This table gives calculated values, not measured ones: the density of states near the Fermi level and work function of 11 films with (100) faces, obtained with PBE in SIESTA.

| crystal | crystal structure | film | DOS within 0.2 eV of the Fermi level (states/eV per atom) | work function (eV) |
|---|---|---|---|---|
| Co2NiB3(100) | – | 8 Å, Ni at the surface | 0.449 | 4.24 |
| LaZn2InAs(100) | P4/nmm | 4.7 Å | 0.486 | 3.95 |
| CoNi2Si6(100) | I4/mmm | 3.8 Å | 0.487 | 4.33 |
| InNi2Sb(100) | Pmn2_1 | 7.6 Å | 0.502 | 4.17 |
| TiWO4(100) | I-4m2 | 3.9 Å | 0.507 | 3.95 |
| Mg4ZnPd(100) | C2/m | 5.1 Å | 0.511 | 2.79 |
| ZrHfNbN3(100) | P2_1/m | 5.6 Å | 0.545 | 4.01 |
| BaSr2Si3(100) | – | 8 Å, Sr at the surface | 0.710 | 2.49 |
| Li2Mg5W7(100) | – | 12 Å, Li at the surface | 0.725 | 2.87 |
| TiMo(100) | Cmmm | 6.3 Å | 1.498 | 2.90 |
| NbMo(100) | Cmmm | 6.5 Å | 1.914 | 3.19 |

Co2NiB3(100) marks the lower end of the density of states near the Fermi level values with 0.449 states/eV per atom, and NbMo(100) the upper end with 1.914 states/eV per atom. The table shows a tendency for the density of states near the Fermi level to decrease as the work function increases.

Counter to this tendency, the density of states near the Fermi level of NbMo(100) (1.914 states/eV per atom) is higher than that of Mg4ZnPd(100) (0.511 states/eV per atom), even though the work function of NbMo(100) is larger (3.19 eV vs 2.79 eV). A further exception is InNi2Sb(100). Compared with LaZn2InAs(100), it shows a larger work function (4.17 eV versus 3.95 eV) but a density of states near the Fermi level that is higher (0.502 states/eV per atom versus 0.486 states/eV per atom). The work function hardly separates Li2Mg5W7(100) (2.87 eV) from TiMo(100) (2.90 eV), while the density of states near the Fermi level does: 0.725 states/eV per atom against 1.498 states/eV per atom.